We look at 8 crystals of two elements in this table. The net spin moment per atom, degree of spin polarisation near the Fermi level, density of states near the Fermi level and Fermi velocity were calculated with PBEsol, using Quantum ESPRESSO.

```
crystal  structure  net moment per atom (μB)  degree of spin polarisation (%)  DOS within 0.2 eV of the Fermi level (states/eV per atom)  mean Fermi velocity (×10⁵ m/s)
VSe       wurtzite                       1.5                               89                                                      0.674                            2.74
MnN       wurtzite                       0.6                               42                                                      0.789                            2.79
Co3Pd         R-3m                       1.4                               71                                                      1.093                            3.02
CrSe      wurtzite                       2.0                              100                                                      0.654                            3.07
FePd3         Cmmm                       1.0                               62                                                      0.968                            3.18
CrSe     NiAs type                       1.6                               45                                                      0.722                            3.40
MnPb     CsCl type                       1.9                               67                                                      1.182                            3.67
NbFe          Cmmm                       0.8                                5                                                      0.790                            4.92
```

CrSe (wurtzite) has the highest degree of spin polarisation near the Fermi level in the table, at 100 %. NbFe has the lowest degree of spin polarisation near the Fermi level, at 5 %. Compare the net spin moment per atom with the degree of spin polarisation near the Fermi level. On the whole, a larger net spin moment per atom comes with a higher degree of spin polarisation near the Fermi level. Take CrSe (NiAs type) and Co3Pd. The net spin moment per atom of CrSe (NiAs type) is larger, 1.6 μB against 1.4 μB. But its degree of spin polarisation near the Fermi level is lower, 45 % against 71 %. Among the crystals that contain selenium, 3 in all, the mean degree of spin polarisation near the Fermi level is 78 %. Among the others it is 49 %.